### Point defects in crystals that contain oxygen: change in volume per atom, distance to the site's neighbours and maximum gap near the Fermi level

The table lists change in volume per atom, distance to the site's neighbours and maximum gap near the Fermi level for 6 point defects in crystals that contain oxygen. All values were calculated with PBEsol in VASP 6.6.1.

```
crystal    crystal structure                      defect  change in volume (%)  mean distance to neighbours (Å)  max. gap near the Fermi level (eV)
HfTiNi2O6                 R3  Fe-doped, cell of 40 atoms                 −0.58                           1.9771                                0.35
Ba2ZrTiO6               P4mm  Hf-doped, cell of 40 atoms                  1.08                           2.0509                                2.47
ZnCdSn2O6                 R3  Ga-doped, cell of 40 atoms                 −1.51                           2.0324                                1.30
HfO2                  Pca2_1  Zr-doped, cell of 24 atoms                  0.42                           2.1516                                4.18
MgZnO2                  R-3m  In-doped, cell of 28 atoms                  4.61                           2.2163                                1.86
BaSrTi2O6                R3m                    12.5% Bi                  4.42                           2.1655                                0.82
```

A larger change in volume per atom mostly goes with a larger distance to the site's neighbours here. The trend is not followed by Fe-doped HfTiNi2O6 and Ga-doped ZnCdSn2O6. The change in volume per atom of Fe-doped HfTiNi2O6 is larger (−0.58 %, against −1.51 % for Ga-doped ZnCdSn2O6), while the distance to the site's neighbours of Fe-doped HfTiNi2O6, at 1.9771 Å, is smaller than the 2.0324 Å of Ga-doped ZnCdSn2O6. Of all entries, In-doped MgZnO2 has the largest distance to the site's neighbours (2.2163 Å) and Fe-doped HfTiNi2O6 the smallest (1.9771 Å).